For 17 point defects in crystals that contain bromine, we calculated the gap between filled and empty levels and defect formation energy with PBE+D3(BJ), using VASP, and gathered the results in the table.

| crystal | crystal structure | defect | gap between filled and empty levels (eV) | defect formation energy (eV) |
|---|---|---|---|---|
| Ta2Br5Cl3 | Cm | Li interstitial, cell of 31 atoms | 0.000 | -1.867 |
| BiSb2I2Br | Pmn2_1 | I interstitial, cell of 37 atoms | 0.000 | -0.579 |
| VBrCl | Cm | Cl-on-Br antisite, cell of 36 atoms | 1.247 | -0.366 |
| LiBiBr2Cl2 | Cmmm | Br-on-Cl antisite, cell of 24 atoms | 2.287 | 0.294 |
| Nb2Br5Cl3 | Cm | Br-on-Cl antisite (site 2 of 3), cell of 30 atoms | 0.787 | 0.304 |
| SbSeBr | Pnma | Br-on-Se antisite, cell of 24 atoms | 0.000 | 0.433 |
| NiIBr | R3m | H interstitial, cell of 25 atoms | 0.130 | 0.593 |
| CdBr2 | R-3m | Br interstitial, cell of 37 atoms | 0.498 | 1.516 |
| Sb4S4I3Br | Pm | S vacancy (site 1 of 4), cell of 23 atoms | 1.478 | 1.611 |
| BiSBr | Pnma | S vacancy, cell of 23 atoms | 1.450 | 1.743 |
| NaBiAsBr | R3m | As vacancy, cell of 27 atoms | 0.000 | 1.812 |
| Te6Br2O11 | Cmcm | O interstitial, cell of 39 atoms | 0.970 | 2.026 |
| Al2Se2BrCl | Pmm2 | Se-on-Cl antisite, −1.2% biaxial strain in the (001) plane, cell of 24 atoms | 0.000 | 2.034 |
| BeBr2 | Ibam | Br interstitial, cell of 31 atoms | 0.635 | 2.945 |
| TiPBr | P3m1 | Ti vacancy, cell of 26 atoms | 0.234 | 3.716 |
| ZrBrN | Pmmn | N vacancy, cell of 23 atoms | 0.000 | 3.751 |
| Ti2BrN2Cl | R3m | N-on-Cl antisite, cell of 24 atoms | 0.114 | 5.285 |

In this table, gap between filled and empty levels and defect formation energy show no clear connection. No crystal in the table exceeds the defect formation energy of the N-on-Cl antisite in Ti2BrN2Cl, at 5.285 eV, and none falls below that of the Li interstitial in Ta2Br5Cl3, at -1.867 eV. Defect energies here describe neutral defects, where atoms are exchanged with the pure elements.